Defect formation energy, density of states near the Fermi level and maximum shift of a host atom for a set of germanium vacancies

For this part of the work we calculated the defect formation energy, density of states near the Fermi level and maximum shift of a host atom of 12 germanium vacancies, using r2SCAN as implemented in VASP 6.6.1, and the results are collected in the table below.

| crystal | crystal structure | defect | defect formation energy (eV) | DOS within 0.4 eV of the Fermi level (states/eV per atom) | max. shift of a host atom (Å) |
|---|---|---|---|---|---|
| Si4Ge2SnC3 | P3m1 | Ge vacancy (3-fold site), cell of 29 atoms | −0.296 | 0.13 | 0.464 |
| Ge3C | R3m | Ge vacancy (next to 1 C), cell of 27 atoms | 0.225 | 0.14 | 0.510 |
| PdPt3Si3Ge | Pm | Ge vacancy, cell of 31 atoms | 0.500 | 0.23 | 0.139 |
| In2GeTe4 | – | Ge vacancy, sheet, cell of 27 atoms | 0.725 | 0.51 | 0.313 |
| Ge | Ia-3 | Ge vacancy, cell of 31 atoms | 1.492 | 0.20 | 1.175 |
| WMo3Si4Ge4 | P4mm | Ge vacancy (next to 5 Ge, 4 Mo and 1 W), cell of 23 atoms | 1.708 | 0.37 | 0.184 |
| GeSn | P-3m1 | Ge vacancy (next to 1 Ge and 3 Sn), cell of 31 atoms | 1.840 | 0.16 | 0.575 |
| Ge9Sn | R3m | Ge vacancy (site 2 of 9), cell of 29 atoms | 1.903 | 0.20 | 2.143 |
| Ge7C | P-43m | Ge vacancy (next to 4 Ge), cell of 31 atoms | 1.953 | 0.23 | 0.400 |
| LiPd2Ge | Heusler | Ge vacancy, cell of 31 atoms | 2.053 | 0.44 | 0.048 |
| Si3Ge | R-3m | Ge vacancy, cell of 31 atoms | 3.536 | 0.46 | 0.107 |
| Si7Ge3Sn2 | P3m1 | Ge vacancy (site 2 of 3), cell of 35 atoms | 3.736 | 0.20 | 0.373 |

Looking across the table, the maximum shift of a host atom and the density of states near the Fermi level mostly move in opposite directions, so that a larger maximum shift of a host atom usually comes with a lower density of states near the Fermi level. This tendency does not hold everywhere. The Ge vacancy in Ge9Sn has a larger maximum shift of a host atom than the Ge vacancy in Si4Ge2SnC3 (2.143 Å against 0.464 Å), yet its density of states near the Fermi level of 0.20 states/eV per atom is higher than the 0.13 states/eV per atom of the Ge vacancy in Si4Ge2SnC3. The maximum shift of a host atom ranges from 0.048 Å for the Ge vacancy in LiPd2Ge up to 2.143 Å for the Ge vacancy in Ge9Sn. The defect energies are for neutral defects, taking the pure elements as the reservoir for the atoms that are added or removed.